### Films that contain germanium, with calculated ionisation energy and band gap

Calculations with PBEsol in the unnamed plane-wave code gave the ionisation energy and band gap shown here. The table contains 11 films that contain germanium.

```
crystal,crystal structure,film,ionisation energy (eV),band gap (eV)
Si2GeC(100),Pmn2_1,6.8 Å,4.896,0.34
GeO2(101),rutile,4.8 Å,8.253,3.39
LaTaSiGeO8(100),I-4m2,10.4 Å,6.935,2.59
GeSnPb3C3(11-20),P3m1,7.9 Å,4.772,0.37
SiGeN2O(100),P2_1,9.6 Å,6.793,2.89
CaCdGeP2(11-20),P6_3mc,4.0 Å,4.417,0.55
GeSn5C4(11-20),R3m,7.5 Å,4.584,0.41
HgGeS(11-20),–,"9 Å, Ge at the surface",4.880,0.51
Ge3SnTe2Se2(010),Cm,8.2 Å,4.647,0.58
ThGeO4(001),I4_1/a,5.7 Å,6.643,3.70
Ga2GeTe(110),I-42d,4.2 Å,5.018,1.09
```

In most cases, the crystal with the higher ionisation energy also has the larger band gap. Some pairs break this pattern. Si2GeC(100) and CaCdGeP2(11-20) go against this tendency. Si2GeC(100) has the higher ionisation energy of the two (4.896 eV against 4.417 eV). Yet its band gap is smaller (0.34 eV against 0.55 eV). Among these crystals, the ionisation energy is highest for GeO2(101) (8.253 eV). It is lowest for CaCdGeP2(11-20) (4.417 eV).